Table of maximum gap near the Fermi level and maximum atomic spin moment for point defects in crystals that contain germanium

All 15 point defects in crystals that contain germanium in the table were calculated in VASP with PBE+D3(BJ), and the maximum gap near the Fermi level and maximum atomic spin moment given are the resulting values. Before these calculations, all structures had been relaxed using PBEsol.

| crystal | crystal structure | defect | max. gap near the Fermi level (eV) | max. spin moment of an atom (μB) |
|---|---|---|---|---|
| CaGeN2 | I-42d | Sb-doped, cell of 32 atoms | 1.8 | 0.12 |
| Si2GeN4 | I-42d | Al-doped, cell of 28 atoms | 3.1 | 0.09 |
| Si5GeN8 | Pm | N vacancy (site 2 of 8), cell of 27 atoms | 1.6 | 0.21 |
| Si3GeO8 | C2 | B-doped, cell of 24 atoms | 4.6 | 0.25 |
| Mg2GeSnO6 | R3 | Sn vacancy, cell of 39 atoms | 2.5 | 0.51 |
| MgGeN2 | R-3m | C-doped, cell of 28 atoms | 1.8 | 0.22 |
| Mg2SiGeO6 | R3 | Ge vacancy, cell of 39 atoms | 3.8 | 0.47 |
| GeSnC2 | – | Ge vacancy, sheet, cell of 31 atoms | 0.7 | 0.52 |
| SiGeN2O | Cm | 25% Al | 3.1 | 0.18 |
| Si3Ge3N8 | Pm | Si vacancy (site 1 of 3), cell of 27 atoms | 2.4 | 0.63 |
| Ge3N4 | P31c | N interstitial, cell of 29 atoms | 0.7 | 0.32 |
| GeSn3O8 | C2/m | Sn vacancy (site 2 of 2), cell of 35 atoms | 1.2 | 0.47 |
| SiGeO4 | Cmmm | N-doped, cell of 24 atoms | 2.2 | 0.53 |
| SiGe5N8 | I-4 | C-doped, cell of 28 atoms | 1.0 | 0.37 |
| GeSe2 | Fdd2 | Sb-doped, cell of 36 atoms | 0.5 | 0.18 |

There is no clear trend linking the maximum gap near the Fermi level to the maximum atomic spin moment in this set.